Memo on electron affinity, surface energy and minimum direct gap of films with (110) faces

For 12 films with (110) faces I calculated the electron affinity, surface energy and minimum direct gap with PBE in GPAW 26.7.0. The results are in the table that follows.

| crystal | crystal structure | film | electron affinity (eV) | surface energy (J/m²) | minimum direct gap (eV) |
|---|---|---|---|---|---|
| LiI(110) | rock salt | 8.5 Å | 2.197 | 0.13 | 3.803 |
| KBH4(110) | F-43m | 7.1 Å | 1.326 | 0.21 | 5.018 |
| NaH(110) | rock salt | 5.1 Å | 1.619 | 0.47 | 3.237 |
| AlSb(110) | zinc blende | 17.6 Å | 4.113 | 0.55 | 1.294 |
| CdO(110) | zinc blende | 9.1 Å | 5.087 | 0.70 | 0.549 |
| ZnSiP2(110) | I-42d | 13.4 Å | 4.655 | 0.82 | 1.050 |
| InN(110) | zinc blende | 14.3 Å | 4.882 | 1.27 | 0.298 |
| ZrHfO4(110) | I4_1/a | 5.4 Å | 2.574 | 1.58 | 2.894 |
| TiC(110) | zinc blende | 10.0 Å | 3.344 | 1.88 | 0.509 |
| ZrPtSi(110) | half-Heusler | 10.8 Å | 3.710 | 1.97 | 0.222 |
| MgO(110) | rock salt | 12.0 Å | 2.550 | 2.14 | 2.097 |
| SiSnC2(110) | I-42d | 6.7 Å | 4.472 | 2.23 | 0.550 |

In general, a larger electron affinity goes with a smaller minimum direct gap in this set, with some exceptions. An example against the trend: CdO(110) has a larger electron affinity than ZrPtSi(110), 5.087 eV compared with 3.710 eV, and still a larger minimum direct gap, 0.549 eV compared with 0.222 eV. I find the largest electron affinity for CdO(110), 5.087 eV, and the smallest electron affinity for KBH4(110), 1.326 eV.